Using PBEsol in VASP, we obtained the outward shift of the neighbours, maximum shift of a host atom and defect formation energy of 18 point defects in crystals that contain germanium. The table shows them.

```
crystal	crystal structure	defect	mean outward shift of neighbours (Å)	max. shift of a host atom (Å)	defect formation energy (eV)
SnGeSiC	P6_3mc	C vacancy, cell of 31 atoms	-0.679	0.7	-0.291
Si7Ge8Sn	Pm	Si-on-Ge antisite (site 7 of 8), cell of 32 atoms	-0.030	0.0	0.009
MgGeO3	R32	Ge vacancy, cell of 39 atoms	0.199	0.2	10.803
Al4GeO8	C2/m	O vacancy (next to 2 Al and 1 Ge), cell of 25 atoms	-0.036	0.3	5.570
Si2GeN4	Pm	Ge vacancy (site 2 of 2), cell of 27 atoms	-0.002	0.2	9.334
Zn2GeO4	I-42d	Ge vacancy, cell of 27 atoms	0.124	0.3	11.213
Ge2SiN4	Imma	N vacancy (next to 2 Ge and 2 Si), cell of 27 atoms	0.010	0.1	3.262
GeTe	rock salt	Te vacancy, cell of 31 atoms	-0.045	0.0	2.217
Si3Ge2SnN8	C2	N vacancy (site 1 of 4), cell of 27 atoms	-0.016	0.2	4.047
Ge3N4	P31c	Ge vacancy (site 1 of 2), cell of 27 atoms	0.029	0.3	9.820
WMoSi2Ge2	C2/m	Mo vacancy, cell of 35 atoms	-0.043	0.1	3.157
Si5Ge	I-4m2	Si vacancy (site 1 of 3), cell of 29 atoms	-0.283	0.3	3.617
NaLiAu2Ge2	Imm2	Na vacancy, cell of 23 atoms	-0.038	0.1	1.683
SiGeO4	P-42_1m	Ge-on-Si antisite, cell of 24 atoms	0.066	0.1	3.213
BaSrGe2O6	P4/mmm	Sr-on-Ba antisite, cell of 40 atoms	-0.045	0.1	-0.582
Ti4Pt4SiGe3	Amm2	Ti vacancy (site 2 of 3), cell of 23 atoms	-0.013	0.0	4.354
Hf2Ge	I4/mcm	Ge vacancy, cell of 23 atoms	-0.022	0.0	1.314
MgZnGe2O6	R3	Ge-on-Mg antisite, cell of 40 atoms	0.102	0.1	5.176
```

For outward shift of the neighbours, the Ge vacancy in MgGeO3 stands at the top with 0.199 Å. The C vacancy in SnGeSiC stands at the bottom with -0.679 Å. In most cases, a higher defect formation energy goes with a larger outward shift of the neighbours.

Compare the O vacancy in Al4GeO8 with the Ge-on-Si antisite in SiGeO4. The defect formation energy of the O vacancy in Al4GeO8 is higher, at 5.570 eV against 3.213 eV. But its outward shift of the neighbours is smaller, at -0.036 Å against 0.066 Å. The 3 crystals that contain tin have a mean outward shift of the neighbours of -0.242 Å. The others have a mean of 0.000 Å.